**Calculated ionisation energy, electron affinity, surface energy and minimum direct gap for films that contain hafnium**

Each row of the table is one of 15 films that contain hafnium, and the columns give the ionisation energy, electron affinity, surface energy and minimum direct gap. All values come from calculations with PBE, run in CP2K.

```
crystal         crystal structure    film  ionisation energy (eV)  electron affinity (eV)  surface energy (J/m²)  minimum direct gap (eV)
Sr2HfO4(010)                 Pbam  10.3 Å                     4.3                    1.36                  1.120                     3.06
SrHfO3(100)                I4/mcm  11.6 Å                     6.0                    2.11                  1.196                     3.86
HfZnSb2(11-20)                R3m   4.5 Å                     5.1                    4.45                  0.227                     0.72
HfC(110)              zinc blende   7.1 Å                     3.3                    2.96                  1.983                     0.38
HfSiO4(110)                 F-43m   5.9 Å                     7.7                    3.14                  0.538                     4.57
Sr2ZrHfO6(100)               I4/m   8.7 Å                     5.9                    2.26                  1.159                     3.69
Sr2HfTiO6(100)               I4/m   8.5 Å                     6.0                    3.09                  1.077                     2.90
HfWO4(100)                   P2_1   9.9 Å                     4.6                    4.28                  1.048                     0.45
SrHfCO(11-20)                 R3m   5.2 Å                     2.7                    2.29                  1.537                     0.52
MgHfN2(110)                 I-42d   6.9 Å                     3.7                    2.60                  1.853                     1.15
Hf2S3O(001)                  P2_1  13.1 Å                     5.3                    3.85                  0.661                     1.71
Hf2SN2(11-20)            P6_3/mmc   7.2 Å                     6.4                    4.55                  1.550                     1.92
HfGeO4(001)                I4_1/a  10.4 Å                     7.5                    4.01                  0.976                     3.71
ZrHf2TiO8(010)               Cmm2   6.8 Å                     7.4                    4.01                  0.651                     3.52
ZrHfO4(010)                  Cmmm   6.9 Å                     7.5                    3.89                  0.703                     3.61
```

There is a tendency, with some exceptions, for the ionisation energy to be higher in crystals where the minimum direct gap is larger. Sr2HfO4(010) and Hf2S3O(001) go against this tendency. The minimum direct gap of Sr2HfO4(010) (3.06 eV) is larger than that of Hf2S3O(001) (1.71 eV), yet its ionisation energy (4.3 eV) is lower than the ionisation energy of Hf2S3O(001) (5.3 eV). Likewise, SrHfO3(100) has a larger minimum direct gap than ZrHfO4(010) (3.86 eV and 3.61 eV), yet the ionisation energy of SrHfO3(100) (6.0 eV) is lower than the ionisation energy of ZrHfO4(010) (7.5 eV).